## Volume per atom and density of crystals of two elements

The table below gives volume per atom and density for 10 crystals of two elements, calculated with revPBE using VASP 6.6.1. The mean atomic mass is included for reference. It follows from the formula and involves no calculation of the crystal.

| crystal | structure | volume per atom (Å³) | mean atomic mass (u) | density (g/cm³) |
|---|---|---|---|---|
| Al2O3 | R-3 | 9.35 | 20.39 | 3.62 |
| BP | zinc blende | 11.89 | 20.89 | 2.92 |
| Fe2O3 | R-3c | 8.96 | 31.94 | 5.92 |
| TiAl | WC type | 17.00 | 37.42 | 3.66 |
| ScS | rock salt | 18.17 | 38.51 | 3.52 |
| Ni3Si | Cu3Au type | 10.96 | 51.04 | 7.73 |
| HfO2 | Pnma | 10.20 | 70.16 | 11.42 |
| HfO2 | Pca2_1 | 11.44 | 70.16 | 10.18 |
| GaSb | I-4m2 | 24.69 | 95.74 | 6.44 |
| AlHg | zinc blende | 29.82 | 113.79 | 6.34 |

HfO2 (Pnma) has the highest density in the table, at 11.42 g/cm³. The lowest density belongs to BP, at 2.92 g/cm³. Across the table, a higher density tends to go with a higher mean atomic mass. HfO2 (Pnma) and AlHg are an example where the tendency fails: the density of HfO2 (Pnma) is higher (11.42 g/cm³ against 6.34 g/cm³), and still its mean atomic mass, 70.16 u, is lower than the 113.79 u found for AlHg. AlHg has the heavier atoms, yet it is less dense than HfO2 (Pnma). The reason is that its atoms take up more room: 29.82 Å³ per atom against 10.20 Å³. On average, the density is 7.79 g/cm³ for the 4 crystals that contain oxygen, and 5.10 g/cm³ for the rest.